Using VASP 6.6.1 and optPBE-vdW, we calculated the band gap, shear modulus and volume per atom for 19 crystals of three elements, and the table shows the results.

```
crystal   structure  band gap (eV)  shear modulus (GPa)  volume per atom (Å³)
TiVN2        P4/mmm           0.00               168.54                   9.2
NbAlO4     P2_12_12           2.27               100.36                  10.4
Mg2TaN3        C2/m           1.19               137.41                  10.6
CuScO2         R-3m           2.34                45.47                  13.2
InCuO2         R-3m           0.28                35.67                  14.4
Ca3PbF8       Pm-3m           5.12                32.77                  15.0
InNi2Au      P4/mmm           0.00                53.56                  15.1
SrAgO2       P4/mmm           0.00                47.55                  15.4
InAgO2         R-3m           0.27                29.68                  15.4
InCu2Au      P4/mmm           0.00                26.58                  16.2
CaPb3F8       Pm-3m           4.52                25.26                  16.9
SnPb3O6          R3           1.55                23.48                  17.2
InAuPd2      P4/mmm           0.00                49.05                  17.3
InAg2Au      P4/mmm           0.00                17.43                  19.3
ZnBeTe2        P3m1           1.73                27.57                  26.4
Sc2TeSe2        R3m           0.50                18.34                  26.7
SiTeS          Ima2           0.99                 5.58                  32.0
SiSbTe3         R-3           0.51                11.03                  34.1
NaAlTe2       I-42d           2.14                 7.48                  34.5
```

Here shear modulus and volume per atom pull in opposite directions. Where the shear modulus is higher, the volume per atom is usually smaller. Compare InAuPd2 with InAgO2. InAuPd2 has a higher shear modulus, 49.05 GPa against 29.68 GPa, and still its volume per atom, at 17.3 Å³, is larger than that of InAgO2, at 15.4 Å³. TiVN2 has the highest shear modulus in the table, at 168.54 GPa, and SiTeS the lowest, at 5.58 GPa.